The table lists the elastic constant C44, Debye temperature, elastic constant C12 and elastic constant C11 of 13 crystals that contain oxygen, calculated with HSE06 in the unnamed code.

```
crystal,structure,C44 (GPa),elastic Debye temperature (K),C12 (GPa),C11 (GPa)
BaSiO3,cubic perovskite,231,690.69,165.3,299.2
BaGeO3,cubic perovskite,166,600.86,122.6,286.4
SrGeO3,cubic perovskite,162,688.28,125.1,334.6
CaGeO3,cubic perovskite,149,774.25,128.9,360.7
BaTiO3,cubic perovskite,138,630.49,118.4,320.6
KTaO3,cubic perovskite,110,624.79,85.1,466.2
NaTaO3,cubic perovskite,88,611.78,80.7,490.3
LiTaO3,cubic perovskite,76,609.91,80.6,496.4
TaAgO3,cubic perovskite,73,490.91,107.8,464.1
CeO2,fluorite,56,477.91,111.6,402.5
SrTiO3,R3m,45,528.53,97.3,309.3
Cd2BiSbO6,R3,33,319.63,129.1,222.5
CdBiO3,R3,30,288.83,121.3,206.6
```

The elastic constant C44 tended to rise with the Debye temperature. One deviation concerned BaTiO3 and BaGeO3. Although BaTiO3 had the higher Debye temperature, with 630.49 K against 600.86 K, its elastic constant C44 (138 GPa) was lower than that of BaGeO3 (166 GPa). The elastic constant C44 of BaGeO3 (166 GPa) and that of LiTaO3 (76 GPa) differed clearly, although their Debye temperature was nearly the same, at 600.86 K and 609.91 K.